**Transverse speed of sound, Poisson's ratio and density in a set of crystals of space group Imma that contain aluminium**

This entry holds the transverse speed of sound, Poisson's ratio and density of 13 crystals of space group Imma that contain aluminium, as calculated with MACE-MPA-0 in MACE.

```
crystal,transverse speed of sound (km/s),Poisson's ratio,density (g/cm³)
AlCuPt,2.166,0.36,11.558
AlCuW,2.898,0.31,11.190
AlCuIr,2.303,0.37,10.801
TaAl4W,2.508,0.35,8.448
TaNbAl4,3.247,0.30,6.566
ZrTaAl4,3.394,0.27,6.184
AlInO3,3.908,0.28,6.125
AlInCdO4,3.055,0.32,6.022
AlCoGe,2.516,0.37,5.909
TiTaAl4,3.545,0.28,5.865
ZnAlInO4,3.635,0.30,5.584
YAlO3,3.963,0.30,5.223
ScAlO3,4.655,0.29,4.091
```

For the 3 entries that contain copper, the mean Poisson's ratio is 0.35. The remaining entries give 0.31. Crystals with a higher Poisson's ratio tend to have a lower transverse speed of sound, though not in every case. Compare YAlO3 and ZrTaAl4: Poisson's ratio 0.30 and 0.27, transverse speed of sound 3.963 km/s and 3.394 km/s. Here the crystal with the higher Poisson's ratio has the higher transverse speed of sound, against the trend.